Minimum direct gaps, calculated for crystals with the rutile structure

Calculated values of minimum direct gaps are given for 9 crystals with the rutile structure. The calculations used G0W0@PBE in VASP. The geometries used were relaxed with PBE in advance. The mean atomic mass is not a calculated result but follows from the formula.

```
crystal  minimum direct gap (eV)  mean atomic mass (u)
BeF2                       12.81                 15.67
MgF2                       11.12                 20.77
CaF2                       10.27                 26.02
MgCl2                       7.20                 31.74
ZnF2                        6.98                 34.46
CdF2                        5.53                 50.14
HfO2                        5.49                 70.16
ZrO2                        5.08                 41.07
TiO2                        3.17                 26.62
```

- Where the minimum direct gap is larger, the mean atomic mass is mostly lower.
- Compare CdF2 with TiO2: the minimum direct gap is 5.53 eV against 3.17 eV, so larger for CdF2, while the mean atomic mass of CdF2 is higher, 50.14 u against 26.62 u.
- Of all the entries, BeF2 has the largest minimum direct gap, at 12.81 eV. The smallest minimum direct gap, 3.17 eV, is found for TiO2.
- Crystals that contain oxygen (3 in the table) average 4.58 eV in minimum direct gap, and the rest 8.98 eV.